## Bulk modulus, lattice parameter a and Poisson's ratio of crystals of the Cu3Au type

The table lists the bulk modulus, lattice parameter a and Poisson's ratio of 7 crystals of the Cu3Au type, calculated with r2SCAN in VASP 6.6.1.

```
crystal  bulk modulus (GPa)  a (Å)  Poisson's ratio
Mg3P                     54  4.208           0.3559
MnNi3                   189  3.551           0.2802
Pd3Ru                   221  3.876           0.3232
Ni3Ru                   253  3.560           0.3222
Ni3Ge                   214  3.536           0.3052
AlNi3                   201  3.526           0.2870
Pt3Ru                   288  3.904           0.3289
```

Where the lattice parameter a is larger, the Poisson's ratio is mostly higher too. MnNi3 departs from this pattern relative to Ni3Ge. Its lattice parameter a is larger, 3.551 Å against 3.536 Å, while its Poisson's ratio is lower, 0.2802 against 0.3052. Down one group, the Poisson's ratio rises at each step: Ni3Ru 0.3222, Pd3Ru 0.3232, Pt3Ru 0.3289. The 4 crystals that contain nickel have a mean Poisson's ratio of 0.2986, the others one of 0.3360.